### Computed lattice parameter a and Fermi velocity for a set of crystals of space group I4/mmm that contain copper

For 7 crystals of space group I4/mmm that contain copper, the lattice parameter a and Fermi velocity were calculated with LDA in SIESTA. The results follow.

\begin{tabular}{lrr}
\hline
crystal & a (Å) & mean Fermi velocity (×10⁵ m/s) \\
\hline
Al3Cu & 3.86 & 12.865 \\
AlCu2 & 2.97 & 10.538 \\
Cu2Pd & 2.88 & 8.941 \\
Cu2Pt & 2.76 & 8.182 \\
ScCu2 & 3.19 & 5.141 \\
NiCu2 & 2.46 & 4.598 \\
Cu2Ir & 2.62 & 3.874 \\
\hline
\end{tabular}

Where the lattice parameter a is larger, the Fermi velocity is mostly higher too. An exception is ScCu2. With a larger lattice parameter a than Cu2Pd (3.19 Å and 2.88 Å), it has the lower Fermi velocity (5.141 ×10⁵ m/s and 8.941 ×10⁵ m/s). No crystal in the table exceeds the Fermi velocity of Al3Cu, which is 12.865 ×10⁵ m/s. None falls below that of Cu2Ir, which is 3.874 ×10⁵ m/s.